The table below lists the bulk modulus, volume per atom and Poisson's ratio of 12 crystals that contain scandium. All values were calculated with CHGNet 0.3.0 in the chgnet package.

| crystal | structure | bulk modulus (GPa) | volume per atom (Å³) | Poisson's ratio |
|---|---|---|---|---|
| Cs3ScV2O8 | P-3m1 | 39.07 | 18.8 | 0.32 |
| La2ScFeO6 | P4/mmm | 167.77 | 13.0 | 0.32 |
| ScFe3O6 | R3 | 138.46 | 11.0 | 0.34 |
| ScFeBi2O6 | R3 | 84.95 | 13.4 | 0.30 |
| ScAg | CsCl type | 63.45 | 20.4 | 0.46 |
| Sc2AlN3 | Immm | 167.16 | 10.5 | 0.30 |
| ScN | rock salt | 171.33 | 11.6 | 0.33 |
| Cs2KScV2O8 | P3m1 | 45.94 | 18.0 | 0.32 |
| Ca2ScVO6 | P2_1/c | 137.72 | 11.9 | 0.32 |
| ScP | rock salt | 72.90 | 19.0 | 0.35 |
| ScAl2 | cubic Laves | 70.94 | 18.1 | 0.42 |
| MgSc | CsCl type | 31.88 | 22.9 | 0.39 |

Broadly, the bulk modulus moves against the volume per atom: a larger volume per atom mostly goes with a lower bulk modulus. Compare ScP with Cs2KScV2O8: the volume per atom of ScP is larger (19.0 Å³ against 18.0 Å³), while its bulk modulus is higher (72.90 GPa against 45.94 GPa). This runs against the tendency. The highest bulk modulus in the table belongs to ScN (171.33 GPa). The lowest bulk modulus belongs to MgSc (31.88 GPa).